# Calculated values: shear modulus, transverse speed of sound, density and minimum optical phonon frequency of crystals of space group Cm

For 11 crystals of space group Cm I calculated shear modulus, transverse speed of sound, density and minimum optical phonon frequency with MACE-MPA-0. The runs were done in MACE, and the results are in the table.

| crystal | shear modulus (GPa) | transverse speed of sound (km/s) | density (g/cm³) | min. optical phonon at Γ (cm⁻¹) |
|---|---|---|---|---|
| ZnPb3Se2S2 | 5.0 | 0.94 | 5.7 | 21 |
| TiTaNb5N7 | 79.2 | 3.02 | 8.7 | 46 |
| Ga12BiSb4AsP6 | 27.1 | 2.33 | 5.0 | 52 |
| Al4GaSb5 | 25.4 | 2.41 | 4.4 | 56 |
| Si7Ge8Sn | 37.4 | 3.00 | 4.1 | 58 |
| AlGa2BAs4 | 35.3 | 2.75 | 4.7 | 71 |
| TaSi3Ge2C2 | 45.5 | 2.68 | 6.3 | 74 |
| Al4B2As5P | 33.7 | 2.99 | 3.8 | 76 |
| Ta3NbC5 | 141.9 | 3.69 | 10.4 | 90 |
| In2SiGeO7 | 51.9 | 3.17 | 5.2 | 96 |
| TaNb2VC2 | 79.2 | 2.93 | 9.2 | 120 |

The highest density in the table belongs to Ta3NbC5 (10.4 g/cm³), the lowest to Al4B2As5P (3.8 g/cm³). Shear modulus tends to follow density: the entries with a higher density mostly show a higher shear modulus. Compare ZnPb3Se2S2 with Si7Ge8Sn: density 5.7 g/cm³ against 4.1 g/cm³, so ZnPb3Se2S2 has the higher density. Its shear modulus, 5.0 GPa, is still lower than the 37.4 GPa of Si7Ge8Sn. The 3 crystals that contain niobium have a mean density of 9.4 g/cm³, the rest a mean of 4.9 g/cm³.